Crystals of space group Pmma: Fermi velocity, volume per atom and density of states near the Fermi level

The table below lists the Fermi velocity, volume per atom and density of states near the Fermi level of 7 crystals of space group Pmma, all calculated with r2SCAN in VASP 6.6.1.

| crystal | mean Fermi velocity (×10⁵ m/s) | volume per atom (Å³) | DOS within 0.2 eV of the Fermi level (states/eV per atom) |
|---|---|---|---|
| CoMo | 4.0 | 12.67 | 0.86 |
| CoW | 4.1 | 12.85 | 0.81 |
| RuMo | 3.7 | 14.62 | 1.14 |
| TiIr | 4.2 | 15.07 | 0.68 |
| TiPt | 3.7 | 15.45 | 0.86 |
| LiW | 4.7 | 16.08 | 0.60 |
| MgCd | 10.0 | 20.83 | 0.26 |

The largest volume per atom in the table is that of MgCd, at 20.83 Å³. At the other end stands CoMo, with 12.67 Å³. Crystals with a larger volume per atom mostly have a lower density of states near the Fermi level. Not every pair follows this. Although RuMo has a larger volume per atom than CoMo (14.62 Å³ against 12.67 Å³), its density of states near the Fermi level is higher (1.14 states/eV per atom against 0.86 states/eV per atom).